Results for point defects in crystals that contain niobium: change in volume per atom and distance to the site's neighbours

Here are the change in volume per atom and distance to the site's neighbours of 15 point defects in crystals that contain niobium. None of these values is taken from experiment: each comes from my own MACE-MPA-0 calculation in MACE 0.3.16.

```
crystal    crystal structure                                                                defect  change in volume (%)  mean distance to neighbours (Å)
NbB2                  P6/mmm                                            Mo-doped, cell of 24 atoms                 -1.16                             2.46
Nb3Ga2                P4/mbm                                                              12.5% Si                 -0.97                             2.66
TaNb3N4                P-6m2                                                               6.25% O                  0.15                             2.26
HfTa4NbC6               P2/m                                             O-doped, cell of 24 atoms                  0.30                             2.31
TaNb5N6                 Pmm2                                                                10% Hf                  0.65                             2.24
TaNbP2                    Cm                                            Hf-doped, cell of 36 atoms                  0.74                             2.56
Ta3Nb2C5              I4/mmm                                                                 10% B                  0.80                             2.26
NbFeO4                  Cmmm     Cl-doped, +2% biaxial strain in the (001) plane, cell of 24 atoms                  2.07                             2.33
ZrTaNb2N4               P3m1  Bi-doped, −2.4% biaxial strain in the (0001) plane, cell of 32 atoms                  2.08                             2.35
NbN                  WC type                                                               5.56% S                  2.31                             2.36
Nb4AsP3                 Pmm2                         25% Zr, −2% biaxial strain in the (001) plane                  2.73                             2.61
LiNbO3                   R3c                                            Cl-doped, cell of 40 atoms                  3.03                             2.44
LaNbO4                I4_1/a                                            Ba-doped, cell of 24 atoms                  4.60                             2.71
Nb2O5                   Pmmn                                                                10% Cl                  8.87                             2.51
K2TaNbO6              P4/mmm                                                              16.7% Cl                 12.88                             2.31
```

The change in volume per atom and the distance to the site's neighbours do not appear to be related in any clear way here. The distance to the site's neighbours is largest for Ba-doped LaNbO4, with 2.71 Å, and smallest for TaNb5N6 with 10% Hf, with 2.24 Å. I average the distance to the site's neighbours separately: 2.33 Å for the 7 crystals that contain tantalum, and 2.51 Å for the rest.